A table of effective hole mass and effective electron mass for sheets that contain sulfur

For 17 sheets that contain sulfur, the effective hole mass and effective electron mass given below were calculated with r2SCAN+D3(BJ) in VASP.

```
crystal             form  hole mass (mₑ)  electron mass (mₑ)
HfSeS       single layer           0.208                0.36
Zr2Se3S     single layer           0.213                0.43
Hf2TiS6         2 layers           0.245                0.59
ZrHf2TiS8       3 layers           0.254                0.60
In4Te2SeS       2 layers           0.266                0.19
HfPtSe2S2   single layer           0.351                0.40
WMoSe2S2    single layer           0.491                0.42
Hg3AsSe3SI  single layer           0.530                0.42
MoSeS       single layer           0.579                0.50
Mo4Se7S     single layer           0.598                0.51
SiS2            3 layers           0.623                0.27
WS2             2 layers           0.936                0.30
MoS2            2 layers           1.025                0.44
W2MoS6          2 layers           1.145                0.36
SnS2            5 layers           2.679                0.38
In2SeS      single layer           3.943                0.23
MoTeS       single layer           4.529                0.64
```

Across the table, the effective electron mass varies without evident dependence on the effective hole mass. The effective electron mass ranges from 0.19 mₑ for In4Te2SeS to 0.64 mₑ for MoTeS.